The table below lists the mean nearest-neighbour distance, density of states near the Fermi level, surface energy and work function of 10 films with (11-20) faces, calculated with WC in SIESTA.

| crystal | crystal structure | film | mean nearest-neighbour distance (Å) | DOS within 0.2 eV of the Fermi level (states/eV per atom) | surface energy (J/m²) | work function (eV) |
|---|---|---|---|---|---|---|
| MgGeSb2(11-20) | P3m1 | 6.6 Å | 2.6815 | 0.8 | 0.340 | 4.748 |
| ZnSnTeC(11-20) | R3m | 5.7 Å | 2.1115 | 0.4 | 0.458 | 4.473 |
| Bi(11-20) | R-3m | 13.7 Å | 3.0519 | 0.3 | 0.517 | 3.947 |
| Si2GeC(11-20) | P3m1 | 3.4 Å | 1.9396 | 0.1 | 0.575 | 4.460 |
| CuBi(11-20) | NiAs type | 8.8 Å | 2.6369 | 0.4 | 0.818 | 4.171 |
| MnBi(11-20) | NiAs type | 8.4 Å | 2.8047 | 0.5 | 0.978 | 4.118 |
| Si3C(11-20) | R3m | 6.6 Å | 2.0009 | 0.3 | 1.176 | 4.708 |
| LuScBiSb(11-20) | R3m | 6.4 Å | 2.9121 | 0.5 | 1.238 | 3.880 |
| Al2NiAg(11-20) | R-3m | 4.2 Å | 2.5177 | 0.7 | 1.648 | 4.193 |
| NiRu(11-20) | R-3m | 3.9 Å | 2.4063 | 2.0 | 3.162 | 4.186 |

The work function ranges from 3.880 eV for LuScBiSb(11-20) up to 4.748 eV for MgGeSb2(11-20). As a rule, the larger the work function, the smaller the mean nearest-neighbour distance, though not without exceptions.

Si2GeC(11-20) and MgGeSb2(11-20) break the rule: MgGeSb2(11-20) has a larger work function (4.748 eV against 4.460 eV) and still a larger mean nearest-neighbour distance (2.6815 Å against 1.9396 Å). The 4 crystals that contain bismuth have a mean work function of 4.029 eV, the others one of 4.461 eV.